## Computed bulk modulus, Poisson's ratio, estimated Vickers hardness and elastic constant C13 in crystals that contain phosphorus

For 13 crystals that contain phosphorus, we collect here the bulk modulus, Poisson's ratio, estimated Vickers hardness and elastic constant C13 as obtained from PET-OMat-S calculations carried out in UPET.

| crystal | structure | bulk modulus (GPa) | Poisson's ratio | estimated Vickers hardness (GPa) | C13 (GPa) |
|---|---|---|---|---|---|
| Ga6PN5 | P3m1 | 135.1 | 0.2477 | 12 | 69.2 |
| Ga5Sb4P | R3m | 47.8 | 0.2443 | 4 | 22.4 |
| Al3AsP2 | P3m1 | 76.6 | 0.2576 | 7 | 38.4 |
| Al4InP4N | R3m | 82.5 | 0.3379 | 5 | 47.9 |
| AlGa6P4N3 | R3m | 93.0 | 0.2512 | 8 | 47.9 |
| In3AsP2 | I-4m2 | 54.0 | 0.2717 | 4 | 41.2 |
| GaIn2Sb2P | P3m1 | 43.8 | 0.2777 | 3 | 23.1 |
| Ga4SbAs2P | R3m | 55.7 | 0.2385 | 5 | 27.6 |
| Al4SbAs2P | R3m | 63.1 | 0.2601 | 5 | 33.9 |
| AlGa5Sb3P3 | R3 | 55.8 | 0.2745 | 4 | 26.5 |
| Al2Ga3As4P | R3m | 65.3 | 0.2426 | 6 | 30.6 |
| B2SbP | P-4m2 | 118.7 | 0.1692 | 15 | 66.4 |
| AlGa2Sb2P | I-4m2 | 52.3 | 0.2431 | 5 | 36.3 |

Crystals with a higher estimated Vickers hardness tend to have a higher bulk modulus as well. An example of an exception is provided by AlGa2Sb2P and AlGa5Sb3P3. The estimated Vickers hardness is higher for AlGa2Sb2P (5 GPa) than for AlGa5Sb3P3 (4 GPa), but the bulk modulus is lower for AlGa2Sb2P, at 52.3 GPa against 55.8 GPa. The highest estimated Vickers hardness in the table belongs to B2SbP (15 GPa), and the lowest to GaIn2Sb2P (3 GPa). The mean estimated Vickers hardness is 4 GPa among the 3 crystals that contain indium and 7 GPa among the remaining ones.